The table lists the change in volume per atom, substitution energy, density of states near the Fermi level and distance to the site's neighbours of 9 magnesium-doped crystals, calculated with PBEsol in Quantum ESPRESSO.

```
crystal,crystal structure,defect,change in volume (%),substitution energy (eV),DOS within 0.4 eV of the Fermi level (states/eV per atom),mean distance to neighbours (Å)
LiVO2,P4/mmm,"Mg-doped, cell of 32 atoms",2.306,0.0,0.5,2.02
WN,WC type,"Mg-doped, cell of 36 atoms",-0.275,-2.8,0.5,2.20
GaIn2SbAs2,P3m1,"Mg-doped, cell of 24 atoms",0.408,-0.4,0.1,2.62
Rh,fcc,"Mg-doped, cell of 27 atoms",0.448,-0.5,1.4,2.68
Au,bcc,"Mg-doped, cell of 32 atoms",-0.087,-1.5,0.3,2.79
ScAu2,I4/mmm,"Mg-doped, cell of 27 atoms",-0.251,1.2,0.4,2.87
Ti3Pd5,P4/mmm,"Mg-doped, cell of 32 atoms",0.390,0.8,0.8,2.92
Na3In2Ag,Fd-3m,"Mg-doped, cell of 24 atoms",2.432,0.1,0.3,3.01
ScAl2,cubic Laves,"Mg-doped, cell of 24 atoms",0.285,1.3,0.5,3.18
```

Among these crystals, the distance to the site's neighbours is largest for Mg-doped ScAl2 (3.18 Å) and smallest for Mg-doped LiVO2 (2.02 Å). Crystals with a larger distance to the site's neighbours mostly have a higher substitution energy as well. The tendency does not hold for Mg-doped Au and Mg-doped LiVO2. Although the distance to the site's neighbours of Mg-doped Au is larger (2.79 Å against 2.02 Å), its substitution energy is lower (-1.5 eV against 0.0 eV). Another exception is found for Mg-doped Na3In2Ag. With 3.01 Å, its distance to the site's neighbours is larger than the 2.87 Å of Mg-doped ScAu2, but its substitution energy (0.1 eV) is lower than that of Mg-doped ScAu2 (1.2 eV).